# Calculated maximum shift of a host atom, defect formation energy and outward shift of the neighbours of point defects in crystals that contain cadmium

For 13 point defects in crystals that contain cadmium, the maximum shift of a host atom, defect formation energy and outward shift of the neighbours were calculated with PET-MAD-S 1.6 in UPET 0.3.1 and are given in the table.

| crystal | crystal structure | defect | max. shift of a host atom (Å) | defect formation energy (eV) | mean outward shift of neighbours (Å) |
|---|---|---|---|---|---|
| Zn6CdHgS8 | P3m1 | S vacancy (site 4 of 8), cell of 47 atoms | 0.778 | 4.2 | -0.06 |
| CdZnS2 | R3m | Zn-on-S antisite (next to 3 Cd and 1 Zn), cell of 28 atoms | 0.613 | 3.9 | -0.06 |
| CdPb2SeS2 | P3m1 | S vacancy (next to 3 Cd and 3 Pb), cell of 23 atoms | 0.312 | 2.9 | 0.00 |
| CdPb3Te2Se2 | R-3m | Se-on-Pb antisite (next to 6 Se), cell of 32 atoms | 0.359 | 2.3 | 0.01 |
| Mg4CdTe4Se | R-3m | Te vacancy (next to 3 Cd and 3 Mg), cell of 29 atoms | 0.257 | 2.2 | 0.22 |
| Na2Cd3S4 | P-43m | Na vacancy (site 1 of 2), cell of 35 atoms | 0.142 | 2.2 | 0.01 |
| CdSe2 | Pa-3 | Se-on-Cd antisite, cell of 24 atoms | 0.081 | 1.8 | -0.05 |
| CdTe | wurtzite | Te-on-Cd antisite, cell of 36 atoms | 0.295 | 1.6 | 0.21 |
| CdSnAs2 | I-42d | As-on-Sn antisite, cell of 32 atoms | 0.141 | 1.1 | -0.14 |
| MgCdSeS | P3m1 | Se-on-S antisite, cell of 36 atoms | 0.098 | 0.3 | 0.09 |
| Cd2SeS | P4/mmm | S-on-Se antisite, cell of 32 atoms | 0.056 | -0.2 | -0.05 |
| CdSn3Se4 | R-3m | Cd-on-Sn antisite (site 2 of 2), cell of 32 atoms | 0.097 | -0.4 | -0.10 |
| Ca2MgCdI2N2 | Cmm2 | Mg-on-Cd antisite, cell of 32 atoms | 0.173 | -1.3 | -0.17 |

Defect formation energy ranges from -1.3 eV for the Mg-on-Cd antisite in Ca2MgCdI2N2 to 4.2 eV for the S vacancy in Zn6CdHgS8. Defect formation energy and maximum shift of a host atom tend to rise together in this table.

The tendency fails for the Se-on-Cd antisite in CdSe2 and the Mg-on-Cd antisite in Ca2MgCdI2N2. Although the Se-on-Cd antisite in CdSe2 has the higher defect formation energy (1.8 eV against -1.3 eV), its maximum shift of a host atom is smaller (0.081 Å against 0.173 Å). For the 3 crystals that contain magnesium, the mean defect formation energy is 0.4 eV, against 1.9 eV for the others.